The table below holds 10 crystals that contain indium. Its columns give the elastic constant C44, minimum direct gap and elastic constant C13. The values come from calculations with PBEsol in the unnamed code.

```
crystal      structure  C44 (GPa)  minimum direct gap (eV)  C13 (GPa)
GaIn4P5            R3m         30                     0.47         39
Ga2InN3         P6_3mc         66                     0.56         94
YScInN3           I4mm        115                     0.59        122
AlInAs2          I-42d         43                     0.74         49
AlGaInN3        P6_3mc         68                     0.91         96
Ba2TaInO6       P4/mmm         74                     1.98         82
YGa2InO6         P-3m1         98                     2.22        142
Ba3In2Cl2O5     I4/mmm         26                     2.39         41
ScInO3             R3c         71                     2.85        119
La2GaInO6           R3         38                     3.75         93
```

The elastic constant C13 and the minimum direct gap show no clear relation in this table. Consider the 5 crystals that contain oxygen. Their minimum direct gap averages 2.64 eV. For all other crystals, the average is 0.65 eV.